Lattice parameter b, band gap and formation energy for a set of crystals of space group Pm that contain antimony

The table below lists the lattice parameter b, band gap and formation energy of 12 crystals of space group Pm that contain antimony, as calculated with LDA in SIESTA.

```
crystal        b (Å)  band gap (eV)  formation energy (eV/atom)
Cd3Pd3Sb2       4.44          0.000                     −0.2437
LiInBiSb7Te14   4.28          0.000                     −0.2100
Ga2In2SbAsP2    4.13          0.000                     −0.2104
Si3Ge3Sb8       4.33          0.000                      0.3703
LiInBi7SbTe14   4.35          0.000                     −0.2705
InSb3Te6        4.30          0.000                     −0.1600
In4SbAs2N       4.13          0.000                     −0.0825
Sb2TeSeS        4.08          0.223                     −0.2677
Sb4Te2SeS3      4.05          0.274                     −0.2937
ScBiSb2Te6      4.23          0.415                     −0.4204
Al3Ga2InSb6     4.36          0.577                     −0.1344
Ga2Sb2As3P      3.90          0.608                     −0.0544
```

At the extremes of the table are Si3Ge3Sb8, whose formation energy of 0.3703 eV/atom is the highest formation energy listed, and ScBiSb2Te6, whose formation energy of −0.4204 eV/atom is the lowest formation energy. In these data, knowledge of the band gap gives little indication of the formation energy. The 6 crystals that contain tellurium have a mean formation energy of −0.2704 eV/atom, compared with −0.0592 eV/atom for the remainder.